We calculated the minimum optical phonon frequency and Poisson's ratio of 7 crystals that contain arsenic with SevenNet-0, using SevenNet. The results are collected in the table. The mean atomic mass column needs no calculation, since it follows from the formula alone.

```
crystal       structure  min. optical phonon at Γ (cm⁻¹)  Poisson's ratio  mean atomic mass (u)
Al4AsP3            R-3m                            102.4           0.2829                  34.5
GaInAs2           P-4m2                             69.0           0.3082                  83.6
AlGa3SbAs3           Pm                             57.8           0.3118                  72.8
Ga3InSb2As2        Cmm2                             57.1           0.3272                  89.7
AlIn2As3             Cm                             48.0           0.3113                  80.2
Al2Ga3Sb2As3      I-4m2                             45.0           0.3233                  73.1
InBSbAs              Pm                             20.4           0.3143                  80.6
```

- Of the crystals in the table, Ga3InSb2As2 has the highest Poisson's ratio (0.3272) and Al4AsP3 the lowest (0.2829).
- On the whole, a higher Poisson's ratio goes together with a lower minimum optical phonon frequency in this table.
- Compare Ga3InSb2As2 with InBSbAs. The Poisson's ratio of Ga3InSb2As2 is higher (0.3272 against 0.3143), while its minimum optical phonon frequency is higher (57.1 cm⁻¹ against 20.4 cm⁻¹), contrary to the tendency.
- The mean Poisson's ratio is 0.3191 for the 4 crystals that contain antimony and 0.3008 for all others.